The mean nearest-neighbour distance, ionisation energy and surface energy of 10 films with (100) faces were calculated with WC. The program was SIESTA. The results are in the table.

| crystal | crystal structure | film | mean nearest-neighbour distance (Å) | ionisation energy (eV) | surface energy (J/m²) |
|---|---|---|---|---|---|
| NaZnSb(100) | P4/nmm | 11.0 Å | 2.83 | 3.359 | 0.51 |
| LiAg2Br3(100) | Cmmm | 8.4 Å | 2.77 | 5.110 | 0.21 |
| KAuS(100) | Cmcm | 12.5 Å | 2.61 | 4.467 | 0.27 |
| GaIn2P3(100) | I-4m2 | 4.0 Å | 2.42 | 5.234 | 0.62 |
| La4Y2O9(100) | C2/m | 13.5 Å | 2.28 | 3.302 | 1.56 |
| GeSnO4(100) | Cmmm | 9.7 Å | 1.93 | 7.662 | 1.24 |
| HfTiO4(100) | I-4m2 | 3.9 Å | 1.89 | 7.089 | 0.78 |
| TiO2(100) | rutile | 9.3 Å | 1.85 | 7.574 | 0.88 |
| LaVO4(100) | I4_1/amd | 3.8 Å | 1.83 | 6.689 | 0.54 |
| Y2Si3N4O3(100) | P-42_1m | 7.6 Å | 1.74 | 4.315 | 2.67 |

Of all the crystals, Y2Si3N4O3(100) has the highest surface energy. It is 2.67 J/m². At the other end stands LiAg2Br3(100), with 0.21 J/m². Sort the crystals by mean nearest-neighbour distance. The surface energy then mostly falls. So a larger mean nearest-neighbour distance tends to mean a lower surface energy. Compare La4Y2O9(100) and LaVO4(100). The mean nearest-neighbour distance is larger for La4Y2O9(100), 2.28 Å against 1.83 Å. Still, the surface energy of La4Y2O9(100) is higher, 1.56 J/m² against 0.54 J/m². Split the table in two. The 6 crystals that contain oxygen have a mean surface energy of 1.28 J/m². The rest have 0.40 J/m².